Calculated band gaps of crystals that contain oxygen

Listed below are the calculated band gaps of 16 crystals that contain oxygen. The calculations were done with HSE06 in the unnamed code. We did not relax the structures again. They had already been relaxed with PBEsol. The mean atomic mass in the table is not a result of the calculations. It follows directly from the chemical formula.

```json
[
  {"crystal": "Ba2TiFeO6 (P4/mmm)", "band gap (eV)": 0.000, "mean atomic mass (u)": 47.44},
  {"crystal": "Si3GeO8 (P3m1)", "band gap (eV)": 6.590, "mean atomic mass (u)": 23.74},
  {"crystal": "NbTlO3 (Pbcm)", "band gap (eV)": 4.162, "mean atomic mass (u)": 69.06},
  {"crystal": "Ba2TaRuO6 (Fm-3m)", "band gap (eV)": 0.000, "mean atomic mass (u)": 65.27},
  {"crystal": "MgO (rock salt)", "band gap (eV)": 6.500, "mean atomic mass (u)": 20.15},
  {"crystal": "AlCuO2 (R-3m)", "band gap (eV)": 3.517, "mean atomic mass (u)": 30.63},
  {"crystal": "Ag2O (Pn-3m)", "band gap (eV)": 1.196, "mean atomic mass (u)": 77.25},
  {"crystal": "BaTiO3 (P4mm)", "band gap (eV)": 3.307, "mean atomic mass (u)": 46.64},
  {"crystal": "SiGeSn6O16 (Immm)", "band gap (eV)": 2.913, "mean atomic mass (u)": 44.54},
  {"crystal": "TiZn4SiO8 (F-43m)", "band gap (eV)": 4.465, "mean atomic mass (u)": 33.25},
  {"crystal": "Sr2NiTeO6 (I4/m)", "band gap (eV)": 3.345, "mean atomic mass (u)": 45.75},
  {"crystal": "ZrTiO4 (Pnc2)", "band gap (eV)": 4.799, "mean atomic mass (u)": 33.85},
  {"crystal": "KEuHfNbO6 (F-43m)", "band gap (eV)": 1.566, "mean atomic mass (u)": 55.84},
  {"crystal": "FeSeO4 (Cmcm)", "band gap (eV)": 0.000, "mean atomic mass (u)": 33.14},
  {"crystal": "Mg6ZnO7 (R-3m)", "band gap (eV)": 5.375, "mean atomic mass (u)": 23.09},
  {"crystal": "Li2GaInO4 (C2/m)", "band gap (eV)": 4.513, "mean atomic mass (u)": 32.80}
]
```

Although the mean atomic mass of Ba2TiFeO6 (47.44 u) is close to that of BaTiO3 (46.64 u), the two differ clearly in band gap, with 0.000 eV and 3.307 eV. In most cases, a higher mean atomic mass goes together with a smaller band gap. A comparison of NbTlO3 with FeSeO4 runs against this tendency: NbTlO3 has a higher mean atomic mass (69.06 u against 33.14 u), and yet its band gap, 4.162 eV, is larger than the 0.000 eV of FeSeO4.